The table lists the product of resistivity and mean free path and density of states near the Fermi level of 10 crystals that contain cobalt. All values were calculated with PBE in VASP 6.6.1.

| crystal | structure | resistivity × mean free path (×10⁻¹⁶ Ω m²) | DOS within 0.2 eV of the Fermi level (states/eV per atom) |
|---|---|---|---|
| CoNi2Pt | R3m | 5.907 | 1.3 |
| Fe2CoPd | P-6m2 | 7.484 | 1.3 |
| Co2PdPt | Cmmm | 6.820 | 1.2 |
| CoRh | WC type | 5.944 | 1.1 |
| CoCu | WC type | 6.584 | 1.0 |
| Fe2CoNi | Cmmm | 7.728 | 0.9 |
| AlCo | NiAs type | 8.128 | 0.8 |
| Al2CoCu | R3m | 9.413 | 0.7 |
| Al3Co2Rh | P-3m1 | 17.230 | 0.4 |
| CoPtO2 | R-3m | 22.335 | 0.2 |

In most cases, a larger product of resistivity and mean free path comes with a lower density of states near the Fermi level. An exception is Fe2CoPd. Its product of resistivity and mean free path of 7.484 ×10⁻¹⁶ Ω m² is larger than the 5.944 ×10⁻¹⁶ Ω m² of CoRh. Its density of states near the Fermi level of 1.3 states/eV per atom is higher than the 1.1 states/eV per atom of CoRh. The smallest product of resistivity and mean free path belongs to CoNi2Pt (5.907 ×10⁻¹⁶ Ω m²). The largest belongs to CoPtO2 (22.335 ×10⁻¹⁶ Ω m²).